## Crystals of space group R-3c: maximum zone-centre phonon frequency without LO shift, density, longitudinal speed of sound and Poisson's ratio

For 14 crystals of space group R-3c, the maximum zone-centre phonon frequency without LO shift, density, longitudinal speed of sound and Poisson's ratio were computed at the PET-OMAD-S level with UPET 0.3.1. The table gives the results.

| crystal | max. phonon at Γ, no LO shift (cm⁻¹) | density (g/cm³) | longitudinal speed of sound (km/s) | Poisson's ratio |
|---|---|---|---|---|
| AlBO3 | 1238.68 | 3.588 | 10.31 | 0.2319 |
| GaBO3 | 1222.97 | 4.956 | 8.24 | 0.2749 |
| InBO3 | 1212.26 | 5.489 | 6.88 | 0.3008 |
| LuBSe3 | 727.66 | 5.918 | 3.81 | 0.3301 |
| Rh2O3 | 621.26 | 8.094 | 6.89 | 0.3209 |
| In2O3 | 584.38 | 7.212 | 5.81 | 0.3271 |
| La2O3 | 470.22 | 6.017 | 4.13 | 0.3385 |
| NbAl5 | 370.58 | 3.956 | 7.28 | 0.1818 |
| AlCl3 | 364.91 | 2.765 | 5.59 | 0.1784 |
| Al2Se3 | 362.03 | 4.743 | 5.30 | 0.2856 |
| In2S3 | 334.17 | 4.922 | 4.72 | 0.3575 |
| Sc2Se3 | 290.54 | 4.606 | 4.83 | 0.3027 |
| In2Se3 | 208.04 | 6.089 | 3.77 | 0.3756 |
| Pd2PtBi3 | 178.75 | 12.882 | 3.29 | 0.3752 |

In most pairs of crystals, the one with the higher Poisson's ratio has the lower longitudinal speed of sound. An exception appears between GaBO3 (Poisson's ratio 0.2749, longitudinal speed of sound 8.24 km/s) and AlCl3 (Poisson's ratio 0.1784, longitudinal speed of sound 5.59 km/s). The Poisson's ratio is higher for GaBO3, but its longitudinal speed of sound is higher. Along In2O3 0.3271, In2S3 0.3575, In2Se3 0.3756, where a single element moves down its group, the Poisson's ratio rises steadily. No crystal in the table exceeds the Poisson's ratio of In2Se3, and none falls below that of AlCl3.